For 10 sheets that contain selenium, the ionisation energy, electron affinity and band gap were calculated with PBEsol, using GPAW 26.7.0. The table collects the results. All calculations start from structures that had been relaxed with PBE.

| crystal | ionisation energy (eV) | electron affinity (eV) | band gap (eV) |
|---|---|---|---|
| Al3Se2S | 5.9 | 4.034 | 1.91 |
| Ga3Se2S | 5.9 | 4.036 | 1.91 |
| In3Se2S | 6.1 | 4.652 | 1.41 |
| Bi4Te3Se3 | 5.7 | 4.892 | 0.78 |
| Bi2Sb2Te3SeS2 | 5.3 | 4.697 | 0.63 |
| BiAsTeSe2 | 5.6 | 5.030 | 0.62 |
| GaSb3Te4Se2 | 5.0 | 4.393 | 0.56 |
| ZrSe2 | 5.6 | 5.236 | 0.34 |
| MnBiSbSe4 | 5.1 | 4.772 | 0.28 |
| Hf3TiSe8 | 5.5 | 5.317 | 0.17 |

As a rule, though not without exceptions, a higher ionisation energy goes with a larger band gap in this table. Hf3TiSe8 and GaSb3Te4Se2 go against the tendency. With 5.5 eV against 5.0 eV, the ionisation energy of Hf3TiSe8 is higher, while its band gap, 0.17 eV, is smaller than that of GaSb3Te4Se2, 0.56 eV. ZrSe2 and Bi2Sb2Te3SeS2 also break the trend. The ionisation energy of ZrSe2 is higher (5.6 eV vs. 5.3 eV), but its band gap is smaller (0.34 eV vs. 0.63 eV). Of all entries, In3Se2S shows the highest ionisation energy and GaSb3Te4Se2 the lowest ionisation energy. A mean ionisation energy of 5.1 eV holds for the 3 crystals that contain antimony, against 5.8 eV for the rest.